For 10 point defects in crystals that contain sulfur we ran r2SCAN calculations in the unnamed plane-wave code. The table shows the resulting density of states near the Fermi level, defect formation energy and maximum shift of a host atom.

```
crystal	crystal structure	defect	DOS within 0.4 eV of the Fermi level (states/eV per atom)	defect formation energy (eV)	max. shift of a host atom (Å)
Nb3S4	P6_3/m	Nb vacancy, cell of 27 atoms	0.418	-0.7	0.143
In2Co3S2	R-3m	N interstitial, cell of 29 atoms	0.448	0.6	0.550
Re3SnTe4S4	R3m	Sn-on-Te antisite (next to 2 Re and 1 Sn), cell of 24 atoms	0.397	0.9	0.221
Cu6SeS5	P3m1	Cu vacancy (site 6 of 6), cell of 35 atoms	0.378	1.0	0.072
NbPS	Immm	P vacancy, cell of 29 atoms	0.433	1.5	0.300
ReMoTe2S2	Imm2	Te vacancy (next to 1 Mo and 2 Re), cell of 23 atoms	0.367	2.1	0.112
Ti3SeS5	–	S vacancy (site 2 of 5), sheet, cell of 26 atoms	0.365	2.2	0.346
Hf3As2S3	P-62m	As-on-S antisite, cell of 24 atoms	0.193	2.3	0.121
NbW2S6	–	S vacancy (next to 1 Nb and 2 W), sheet, cell of 26 atoms	0.236	3.2	0.422
Cr2FeS4	spinel	Cr vacancy, cell of 27 atoms	0.259	3.3	0.142
```

Among these crystals, the Cr vacancy in Cr2FeS4 has the highest defect formation energy (3.3 eV) and the Nb vacancy in Nb3S4 the lowest (-0.7 eV). If you compare pairs of crystals, the one with the higher defect formation energy mostly has the lower density of states near the Fermi level. Not every pair follows this. For the P vacancy in NbPS the defect formation energy is 1.5 eV and the density of states near the Fermi level is 0.433 states/eV per atom. For the Sn-on-Te antisite in Re3SnTe4S4 they are 0.9 eV and 0.397 states/eV per atom. So the higher defect formation energy here comes with the higher density of states near the Fermi level. A further counterexample: the Cr vacancy in Cr2FeS4 has a higher defect formation energy than the As-on-S antisite in Hf3As2S3 (3.3 eV and 2.3 eV), yet the density of states near the Fermi level of the Cr vacancy in Cr2FeS4 is higher, at 0.259 states/eV per atom against 0.193 states/eV per atom for the As-on-S antisite in Hf3As2S3. The defects are neutral, and their energies are for atoms exchanged with the pure elements.